**The surface energy, band gap and work function of films that contain zinc from calculation**

Each of the 11 films that contain zinc in the table has been treated with PBE in VASP, and the surface energy, band gap and work function given there are the results of these calculations.

```
crystal	crystal structure	film	surface energy (J/m²)	band gap (eV)	work function (eV)
Na2Zn(101)	I4/mcm	4.5 Å	0.3	0.000	2.673
Li2Zn(11-20)	R3m	7.1 Å	0.5	0.000	3.034
Zr2Zn(100)	I4/mmm	4.9 Å	1.6	0.000	3.463
ZnAl3(111)	Cu3Au type	11.6 Å	0.7	0.000	4.059
LiZn3(0001)	P6_3/mmc	8.7 Å	0.7	0.000	4.106
YZn4Au(11-20)	P6/mmm	4.4 Å	0.9	0.000	4.143
Zn3Ag(11-20)	P-6m2	5.7 Å	0.8	0.000	4.255
Ti2ZnPd(110)	P4mm	6.8 Å	1.7	0.000	4.364
Zn3Cu(0001)	P6_3/mmc	4.3 Å	0.8	0.000	4.453
ZnInNiSb(11-20)	P3m1	6.4 Å	0.8	0.000	4.502
ZnAl3FeNi3(110)	P4mm	8.3 Å	1.7	0.000	4.724
```

Where the surface energy is higher, the work function is usually larger too. A comparison of Zr2Zn(100) with Zn3Ag(11-20) runs the other way. With 1.6 J/m² against 0.8 J/m², the surface energy of Zr2Zn(100) is higher, while its work function, 3.463 eV against 4.255 eV, is smaller.